Calculations with PBEsol in Quantum ESPRESSO gave the volume per atom and maximum atomic spin moment shown here. The set covers 6 crystals of space group P-3m1 that contain nitrogen. Mean atomic mass is a property of the formula, not an output of the calculations.

| crystal | volume per atom (Å³) | max. spin moment of an atom (μB) | mean atomic mass (u) |
|---|---|---|---|
| Cr4Sn2CN | 12.4 | 0.72 | 58.93 |
| Mn9Cu3CN2 | 10.5 | 1.77 | 48.34 |
| Mn9Cu3C2N | 10.7 | 1.86 | 48.21 |
| Nb2CrCN2 | 10.0 | 2.05 | 46.31 |
| Ti2NbVCr2N6 | 9.1 | 1.97 | 35.63 |
| Ti7CrN8 | 9.4 | 1.45 | 31.20 |

- In most cases, where the mean atomic mass is higher, the volume per atom is larger.
- Compare Mn9Cu3CN2 and Mn9Cu3C2N. Mn9Cu3CN2 has the higher mean atomic mass, 48.34 u against 48.21 u. Its volume per atom, 10.5 Å³, is still smaller than the 10.7 Å³ of Mn9Cu3C2N.
- The volume per atom spans from 9.1 Å³ for Ti2NbVCr2N6 to 12.4 Å³ for Cr4Sn2CN.

Calculations of this kind do not show whether all of these crystals can be made. Some of them exist only on paper.